For 18 crystals of space group Pmmm, the table gives the density, formation energy and volume per atom. The values come from calculations with PBE, carried out in VASP. No calculation enters the mean atomic mass. It is derived from the formula of each crystal.

| crystal | density (g/cm³) | formation energy (eV/atom) | volume per atom (Å³) | mean atomic mass (u) |
|---|---|---|---|---|
| HfAlB4 | 7.42 | −0.4454 | 9.3 | 41 |
| LiScMn2O4 | 4.46 | −2.0174 | 10.5 | 28 |
| TaW3O8 | 10.36 | −2.0139 | 11.5 | 72 |
| Al8CoNi7 | 5.91 | −0.6528 | 12.0 | 43 |
| FeCoNiPt | 12.29 | −0.1497 | 12.5 | 92 |
| Al3CoRu2 | 7.29 | −0.6320 | 13.0 | 57 |
| BaSrZrTiO6 | 5.57 | −3.2056 | 13.7 | 46 |
| MnFe4Pd2Pt | 10.35 | −0.0114 | 13.8 | 86 |
| Al4NiCu2Ag | 6.02 | −0.2343 | 13.8 | 50 |
| Ti2NbVSi4 | 5.02 | −0.4207 | 14.5 | 44 |
| NiPtW2 | 17.68 | −0.0640 | 14.6 | 155 |
| BaSrZrPbO6 | 6.69 | −2.4769 | 15.4 | 62 |
| Ti4Al7Pt | 5.04 | −0.5282 | 15.8 | 48 |
| Ta2CuAu | 15.69 | 0.0514 | 16.5 | 156 |
| Hf2TiNbSi4 | 7.69 | −0.4291 | 16.5 | 76 |
| Mn2HgSn | 9.79 | 0.2783 | 18.2 | 107 |
| Zr2HfTaGe4 | 9.27 | −0.4255 | 18.6 | 104 |
| Ge2Sn2TeSe3 | 5.81 | −0.2266 | 26.7 | 93 |

The volume per atom ranges from 9.3 Å³ for HfAlB4 to 26.7 Å³ for Ge2Sn2TeSe3. On the whole, the crystals with the higher mean atomic mass are also those with the larger volume per atom. The tendency does not hold for FeCoNiPt and Ti4Al7Pt. Although the mean atomic mass is higher for FeCoNiPt, at 92 u compared with 48 u, its volume per atom of 12.5 Å³ is smaller than the 15.8 Å³ of Ti4Al7Pt. FeCoNiPt and Ge2Sn2TeSe3 match closely in mean atomic mass, at 92 u and 93 u respectively. Their volumes per atom, 12.5 Å³ and 26.7 Å³, do not.